This entry covers 11 crystals of three elements. Their effective hole mass and minimum direct gap were calculated with PBEsol, using GPAW. PBE+D3(BJ) was used for the preceding structure relaxation. The mean atomic mass is not a calculated result. It follows from the formula.

| crystal | hole mass (mₑ) | minimum direct gap (eV) | mean atomic mass (u) |
|---|---|---|---|
| MoTeSe (R3m) | 1.06 | 1.379 | 100.8 |
| Mo2SeS3 (P3m1) | 0.78 | 1.316 | 61.2 |
| Mo4SeS7 (Cm) | 0.74 | 1.347 | 57.3 |
| ZrHf2S6 (C2/m) | 0.62 | 0.903 | 71.2 |
| HfPtS4 (P2/m) | 0.55 | 0.829 | 83.6 |
| Sn3SeS5 (P3m1) | 0.54 | 1.119 | 66.2 |
| PtSnS4 (P2/m) | 0.46 | 1.003 | 73.7 |
| GaInS2 (P-6m2) | 0.33 | 0.943 | 62.2 |
| Bi2Te2S (R3m) | 0.15 | 0.522 | 141.0 |
| GaInSe2 (P-6m2) | 0.14 | 0.400 | 85.6 |
| Ga4TeSe3 (P3m1) | 0.12 | 0.358 | 80.4 |

A larger effective hole mass usually goes with a larger minimum direct gap here. This is a tendency, not a strict rule. Compare ZrHf2S6 with Sn3SeS5. The effective hole mass of ZrHf2S6 is larger, at 0.62 mₑ versus 0.54 mₑ. Its minimum direct gap, at 0.903 eV versus 1.119 eV, is smaller all the same.

Averaged over the 3 crystals that contain molybdenum, the effective hole mass is 0.86 mₑ. Averaged over all others, it is 0.36 mₑ. The largest effective hole mass here is 1.06 mₑ, for MoTeSe. The smallest is 0.12 mₑ, for Ga4TeSe3.